# Crystals of two elements: Poisson's ratio, transverse speed of sound and density

The table below lists the Poisson's ratio, transverse speed of sound and density of 13 crystals of two elements, as calculated with PET-OMAD-S in UPET. The column with the mean atomic mass requires no calculation, since it is determined by the formula alone.

```
crystal             Poisson's ratio  transverse speed of sound (km/s)  density (g/cm³)  mean atomic mass (u)
BaCd (CsCl type)              0.263                              1.50            5.794                124.87
RuP2 (Pnnm)                   0.237                              4.28            6.317                 54.34
SnTe (rock salt)              0.286                              1.81            6.604                123.16
LiMg (CsCl type)              0.247                              3.43            1.310                 15.62
Ga3Pt2 (P-3m1)                0.355                              1.91           12.234                119.87
LiHg (CsCl type)              0.307                              1.29           10.016                103.77
TaNb (CsCl type)              0.440                              1.25           12.914                136.93
Si7Pb (Pm)                    0.263                              3.30            3.816                 50.47
TaPd (P4/mmm)                 0.297                              2.45           15.160                143.69
Mg3Bi (Cu3Au type)            0.359                              1.66            4.922                 70.47
Ge7Pb3 (R3m)                  0.315                              1.73            6.684                113.00
NbP (WC type)                 0.258                              3.91            6.621                 61.94
WMo3 (Fm-3m)                  0.336                              2.80           12.693                117.92
```

In general, a higher Poisson's ratio goes together with a lower transverse speed of sound. WMo3 and BaCd form an exception: with Poisson's ratio values of 0.336 and 0.263, the transverse speed of sound of WMo3 (2.80 km/s) is higher than that of BaCd (1.50 km/s). Although the Poisson's ratio is almost equal for BaCd (0.263) and NbP (0.258), the transverse speed of sound differs markedly, at 1.50 km/s against 3.91 km/s.